Calculated density and lattice parameter a of crystals of space group P4mm

Calculations were carried out with the unnamed plane-wave code at the HSEsol level for 8 crystals of space group P4mm. The density and lattice parameter a obtained are listed below. Whether all of these crystals can be made is not shown by calculations of this kind, and some of them exist only on paper.

| crystal | density (g/cm³) | a (Å) |
|---|---|---|
| NiRuSi2 | 7.5 | 3.068 |
| Nb2V2CN3 | 7.4 | 3.013 |
| Hf2Nb2CN3 | 11.2 | 3.139 |
| Al3NiCuPt | 8.6 | 2.961 |
| Al3NiCuRu | 6.7 | 2.947 |
| Ti2Nb2CN3 | 7.0 | 3.042 |
| Al3NiCuIr | 8.8 | 2.925 |
| Zr2Nb2CN3 | 7.8 | 3.155 |

Among the crystals listed, the lattice parameter a is largest for Zr2Nb2CN3, at 3.155 Å, and smallest for Al3NiCuIr, at 2.925 Å. Within this table, the density shows no recognisable trend with the lattice parameter a. For the 3 entries that contain copper, the lattice parameter a averages 2.944 Å. The remaining entries average 3.083 Å. The series Ti2Nb2CN3 3.042 Å, Zr2Nb2CN3 3.155 Å, Hf2Nb2CN3 3.139 Å, where one element is successively replaced by the one below it in the same group, shows no steady trend in the lattice parameter a.